For 15 crystals that contain germanium, the table gives the volume per atom and formation energy as calculated with PBE in CP2K. The mean atomic mass comes from the formula alone, not from the calculations. With PBE, calculated volumes tend to be slightly too large. The densities are correspondingly slightly too low.

```json
[
  {"crystal": "GeSnPb2 (P3m1)", "volume per atom (Å³)": 36.78, "formation energy (eV/atom)": 0.2604, "mean atomic mass (u)": 151.44},
  {"crystal": "Ge4SnPb3 (P-43m)", "volume per atom (Å³)": 32.59, "formation energy (eV/atom)": 0.1857, "mean atomic mass (u)": 128.85},
  {"crystal": "PdPtSiGe (P2_1/m)", "volume per atom (Å³)": 16.14, "formation energy (eV/atom)": -0.5291, "mean atomic mass (u)": 100.55},
  {"crystal": "Pd4SiGe (Pmmn)", "volume per atom (Å³)": 15.05, "formation energy (eV/atom)": -0.3912, "mean atomic mass (u)": 87.73},
  {"crystal": "V2WGe6 (C222)", "volume per atom (Å³)": 15.23, "formation energy (eV/atom)": -0.0254, "mean atomic mass (u)": 80.17},
  {"crystal": "LaSiGe (I-4m2)", "volume per atom (Å³)": 23.48, "formation energy (eV/atom)": -0.6216, "mean atomic mass (u)": 79.88},
  {"crystal": "Ge7Sn (Pmm2)", "volume per atom (Å³)": 25.55, "formation energy (eV/atom)": 0.0280, "mean atomic mass (u)": 78.39},
  {"crystal": "Ti2Ta2Si3Ge (Pm)", "volume per atom (Å³)": 15.84, "formation energy (eV/atom)": -0.3409, "mean atomic mass (u)": 76.81},
  {"crystal": "CoNi3Ge4 (R3)", "volume per atom (Å³)": 13.29, "formation energy (eV/atom)": -0.1015, "mean atomic mass (u)": 65.69},
  {"crystal": "SiGe3 (R3m)", "volume per atom (Å³)": 23.00, "formation energy (eV/atom)": 0.0175, "mean atomic mass (u)": 61.49},
  {"crystal": "WGeO4 (Pnna)", "volume per atom (Å³)": 13.55, "formation energy (eV/atom)": -1.8541, "mean atomic mass (u)": 53.41},
  {"crystal": "TiSi3Ge4 (P-43m)", "volume per atom (Å³)": 23.19, "formation energy (eV/atom)": 0.2294, "mean atomic mass (u)": 52.83},
  {"crystal": "TiNbSi3Ge (C2)", "volume per atom (Å³)": 15.02, "formation energy (eV/atom)": -0.4631, "mean atomic mass (u)": 49.61},
  {"crystal": "Sr2ZrGeO6 (C2/m)", "volume per atom (Å³)": 12.96, "formation energy (eV/atom)": -2.7475, "mean atomic mass (u)": 43.51},
  {"crystal": "TiGeO3 (cubic perovskite)", "volume per atom (Å³)": 11.75, "formation energy (eV/atom)": -2.0052, "mean atomic mass (u)": 33.70}
]
```

Crystals with a larger volume per atom mostly have a higher formation energy as well. An exception: LaSiGe, with a larger volume per atom than V2WGe6 (23.48 Å³ against 15.23 Å³), has a formation energy of -0.6216 eV/atom, which is lower than the -0.0254 eV/atom of V2WGe6. Averaged over the 3 crystals that contain tin, the volume per atom is 31.64 Å³. Averaged over the others, it is 16.54 Å³. For CoNi3Ge4, the volume per atom is 13.29 Å³ and the formation energy is -0.1015 eV/atom. For WGeO4, these are 13.55 Å³ and -1.8541 eV/atom. The volume per atom is nearly the same, the formation energy clearly is not.